Calculated values of cohesive energies for crystals that contain gallium

The following table gives the cohesive energies for 8 crystals that contain gallium. These values come from PBEsol calculations carried out in VASP. Structural relaxation had been carried out with HSE06 before the present calculations. The mean atomic mass follows from the formula alone and does not depend on the calculations.

| crystal | structure | cohesive energy (eV/atom) | mean atomic mass (u) |
|---|---|---|---|
| GaSb | zinc blende | 3.2 | 95.7 |
| Ga2SbP | P-4m2 | 3.5 | 73.0 |
| GaCdAsS | R3m | 3.2 | 72.3 |
| AgGaS2 | P3m1 | 3.6 | 60.4 |
| GaAgO2 | R-3m | 4.5 | 52.4 |
| GaP | zinc blende | 3.9 | 50.3 |
| GaCuS2 | R-3m | 3.8 | 49.3 |
| GaCuO2 | R-3m | 4.8 | 41.3 |

A higher mean atomic mass is, in most cases, accompanied by a lower cohesive energy. Compared with GaCuS2, GaAgO2 has a higher mean atomic mass (52.4 u against 49.3 u) but a higher cohesive energy (4.5 eV/atom against 3.8 eV/atom), contrary to the trend.